This table gathers calculated values of maximum atomic spin moment, density of states near the Fermi level and degree of spin polarisation near the Fermi level for 6 crystals of three elements. The calculations used vdW-DF2 and were run in SIESTA. Before the calculations, the structures were relaxed using rev-vdW-DF2.

```
crystal  structure  max. spin moment of an atom (μB)  DOS within 0.2 eV of the Fermi level (states/eV per atom)  degree of spin polarisation (%)
LiFeI4        C2/m                              3.51                                                      0.834                            10.22
NbFeS4       P-6m2                              1.58                                                      0.696                            16.49
VReSe4       P-6m2                              0.79                                                      0.707                            19.10
Mn2SbP2   P6_3/mmc                              2.19                                                      0.554                            29.87
ReSnS4        P3m1                              0.74                                                      0.432                            69.06
V2TeSe2        R3m                              2.29                                                      1.208                            94.82
```

As a general tendency, the density of states near the Fermi level is higher in crystals whose maximum atomic spin moment is larger. For Mn2SbP2 and VReSe4 the pattern is reversed: Mn2SbP2 leads in maximum atomic spin moment (2.19 μB against 0.79 μB), yet its density of states near the Fermi level is lower (0.554 states/eV per atom against 0.707 states/eV per atom). LiFeI4 shows the largest maximum atomic spin moment in the table, at 3.51 μB, while ReSnS4 shows the smallest, at 0.74 μB.